**Crystals of four elements: mean nearest-neighbour distance, density and band gap**

Below are the calculated mean nearest-neighbour distance, density and band gap of 12 crystals of four elements. The calculations used PBE as implemented in GPAW. The mean atomic mass in the table comes from the formula of each crystal rather than from the calculations.

```
crystal               mean nearest-neighbour distance (Å)  density (g/cm³)  band gap (eV)  mean atomic mass (u)
CsSnPbI5 (Fmmm)                                    3.2215              5.1           1.74                   137
Ba2NaLiBi2 (P-62m)                                 3.3525              5.6           0.43                   120
SrGaSnH (P3m1)                                     2.2195              5.1           0.43                    69
HfTiSi3Ge (C2)                                     2.6239              6.7           0.00                    64
Nb2GaCoS2 (Pm)                                     2.3458              6.8           0.00                    63
AlGaAg2S4 (I-4)                                    2.3601              4.2           1.33                    55
MgGeAsP (I2_12_12_1)                               2.4438              3.5           1.06                    51
TiNb3Al2C2 (P-3m1)                                 2.3394              5.8           0.00                    51
AlGa3AsP3 (R3m)                                    2.4079              3.8           1.35                    50
MnCoNiSi (F-43m)                                   2.4586              7.3           0.00                    50
MgZn6CdO8 (Cm)                                     2.0077              5.3           0.78                    41
ZrSi4GeN8 (F-43m)                                  1.9163              4.8           2.69                    28
```

In most pairs of crystals, the one with the larger band gap has the lower density. A departure from this pattern is seen for CsSnPbI5 and MgGeAsP. Their band gaps are 1.74 eV and 1.06 eV, so CsSnPbI5 has the larger band gap, but the densities are 5.1 g/cm³ and 3.5 g/cm³, so the density of CsSnPbI5 is higher. The same kind of deviation appears for ZrSi4GeN8 and AlGa3AsP3. With 2.69 eV, ZrSi4GeN8 has the larger band gap of the two (against 1.35 eV for AlGa3AsP3), and yet its density of 4.8 g/cm³ is higher than the value of 3.8 g/cm³ for AlGa3AsP3.